**Calculated effective electron mass, elastic constant C12 and density across crystals that contain oxygen**

For 6 crystals that contain oxygen, the table reports effective electron mass, elastic constant C12 and density. All entries come from r2SCAN+D3(BJ) calculations run in VASP.

```
crystal,structure,electron mass (mₑ),C12 (GPa),density (g/cm³)
BaSnO3,cubic perovskite,0.20,97,7.175
SrSnO3,cubic perovskite,0.23,93,6.346
MgO,rock salt,0.37,95,3.681
Bi2O3,Fd-3m,0.53,30,8.850
As2O3,Fd-3m,1.31,9,4.048
P2O3,Fd-3m,2.72,7,2.220
```

BaSnO3 has the highest elastic constant C12 in the table, at 97 GPa, and P2O3 the lowest, at 7 GPa. Elastic constant C12 and effective electron mass tend to move in opposite directions here: where the elastic constant C12 is higher, the effective electron mass is usually smaller. Consider MgO and SrSnO3. Although the elastic constant C12 of MgO is higher (95 GPa against 93 GPa), its effective electron mass is larger: 0.37 mₑ against 0.23 mₑ.